The table below lists the band gaps of 9 crystals of space group I4/mmm that contain silicon, calculated with LDA in VASP. These values were computed on structures that had already been relaxed with r2SCAN. The mean atomic mass in the table is not a result of the calculations. It follows directly from the formula.

\begin{tabular}{lrr}
\hline
crystal & mean atomic mass (u) & band gap (eV) \\
\hline
SiO2 & 20 & 5.3 \\
Ca2SiO4 & 25 & 4.1 \\
Li2La2Si3O10 & 32 & 2.6 \\
Na2La2Si3O10 & 33 & 2.6 \\
K2La2Si3O10 & 35 & 2.5 \\
La2Ag2Si3O10 & 43 & 0.9 \\
ZrNi2Si2 & 53 & 0.0 \\
CeCu2Si2 & 65 & 0.0 \\
YCu2Si2 & 54 & 0.0 \\
\hline
\end{tabular}

The mean atomic mass and the band gap mostly move in opposite directions here: when the mean atomic mass is higher, the band gap tends to be smaller. The 6 crystals that contain oxygen have a mean band gap of 3.0 eV, the others one of 0.0 eV. Band gaps calculated with LDA are usually smaller than measured ones.